Using VASP with PBE, band gap, density and volume per atom were computed for 10 crystals of space group I-43d, and these values make up the table below. Keep in mind that the mean atomic mass follows from the formula alone.

| crystal | band gap (eV) | density (g/cm³) | mean atomic mass (u) | volume per atom (Å³) |
|---|---|---|---|---|
| Si3N4 | 4.041 | 3.41 | 20.0 | 9.755 |
| In4Si3O12 | 1.146 | 4.98 | 38.7 | 12.908 |
| Si3Sb4O12 | 3.960 | 4.45 | 40.2 | 14.998 |
| Zr3N4 | 1.540 | 4.87 | 47.1 | 16.055 |
| Si3Bi4O12 | 3.888 | 6.51 | 58.5 | 14.923 |
| Sn3N4 | 0.237 | 6.39 | 58.9 | 15.295 |
| La2C3 | 0.000 | 6.08 | 62.8 | 17.137 |
| Ga | 0.000 | 6.14 | 69.7 | 18.848 |
| Si3Sb4 | 0.000 | 4.95 | 81.6 | 27.386 |
| La4Sb3 | 0.000 | 6.68 | 131.6 | 32.706 |

Next, set volume per atom against mean atomic mass. On the whole, the crystals with a larger volume per atom are those with a higher mean atomic mass. Si3Sb4O12 runs against this trend. Its volume per atom is larger than that of Si3Bi4O12 (14.998 Å³ against 14.923 Å³), yet its mean atomic mass is lower (40.2 u against 58.5 u).

At the top of the range stands La4Sb3, with a volume per atom of 32.706 Å³. At the bottom stands Si3N4, with 9.755 Å³. Among the crystals, 3 contain antimony. Their mean volume per atom is 25.030 Å³, while that of the others is 14.989 Å³.